# Exercise: formation energy, elastic constant C11 and bulk modulus across crystals that contain lithium

Here 11 crystals that contain lithium are compared by their formation energy, elastic constant C11 and bulk modulus, each value calculated with PW91 as implemented in SIESTA.

```
crystal               formation energy (eV/atom)  C11 (GPa)  bulk modulus (GPa)
Li2TiWO6 (R3)                             -2.564     220.45               87.05
LiNbO3 (R3c)                              -2.680     178.24              101.74
LiZnAlF6 (P312)                           -3.137     139.37               85.32
LiLaAg2 (P4/mmm)                          -0.126      83.91               45.09
Li2InNi (F-43m)                           -0.184      76.38               61.54
Li2MgPb (P6_3/mmc)                        -0.239      71.53               27.09
NaLiS (half-Heusler)                      -1.224      64.69               32.95
LiBiTe2 (R-3m)                            -0.557      63.96               31.69
LiAg (CsCl type)                          -0.242      54.99               47.28
Na3LiBr4 (P-43m)                          -1.686      15.89               14.07
Na3LiI4 (P-43m)                           -1.425      12.90               11.38
```

Bulk modulus and elastic constant C11 tend to move together here, a higher bulk modulus mostly coming with a higher elastic constant C11. Against the tendency, LiAg combines a higher bulk modulus than Li2MgPb (47.28 GPa against 27.09 GPa) with an elastic constant C11 that is lower (54.99 GPa against 71.53 GPa). Splitting the table helps. For the 3 crystals that contain sodium, the mean elastic constant C11 is 31.16 GPa, and for the remaining ones it is 111.10 GPa. Of all entries, Li2TiWO6 shows the highest elastic constant C11 (220.45 GPa), while Na3LiI4 shows the lowest (12.90 GPa).